Calculations with PBE in the unnamed plane-wave code provided the substitution energy, change in volume per atom and maximum gap near the Fermi level of the 8 calcium-doped crystals collected in the following table.

| crystal | crystal structure | defect | substitution energy (eV) | change in volume (%) | max. gap near the Fermi level (eV) |
|---|---|---|---|---|---|
| BaSb2O6 | P-31m | Ca-doped, cell of 54 atoms | 0.706 | −2.15 | 2.8 |
| KBa2AsBr2 | P-6m2 | Ca-doped, cell of 24 atoms | 0.380 | −2.14 | 1.1 |
| SrZrAg2Te4 | Cmm2 | Ca-doped, cell of 32 atoms | −2.228 | −1.82 | 0.8 |
| Cs3La3Si2I4 | Cc | Ca-doped, cell of 24 atoms | 0.315 | −0.14 | 0.6 |
| EuY2Se4 | I-42d | Ca-doped, cell of 28 atoms | 0.104 | 0.39 | 0.9 |
| MgMnTe2 | P-4m2 | Ca-doped, cell of 32 atoms | −0.884 | 1.60 | 1.7 |
| LiC | Immm | Ca-doped, −1% biaxial strain in the (001) plane, cell of 64 atoms | 1.044 | 1.82 | 3.0 |
| LuScSi2O7 | C2 | Ca-doped, cell of 44 atoms | 3.508 | 2.24 | 4.5 |

Among the crystals in the table, Ca-doped LuScSi2O7 has the largest maximum gap near the Fermi level, at 4.5 eV, and Ca-doped Cs3La3Si2I4 has the smallest maximum gap near the Fermi level, at 0.6 eV. In general, the maximum gap near the Fermi level tends to be larger where the substitution energy is higher. One deviation concerns Ca-doped Cs3La3Si2I4 and Ca-doped MgMnTe2. The substitution energy is higher for Ca-doped Cs3La3Si2I4, at 0.315 eV against −0.884 eV, but the maximum gap near the Fermi level of Ca-doped Cs3La3Si2I4, 0.6 eV, is smaller than that of Ca-doped MgMnTe2, 1.7 eV. The defect energies apply to neutral defects and are referenced to atoms exchanged with the pure elements.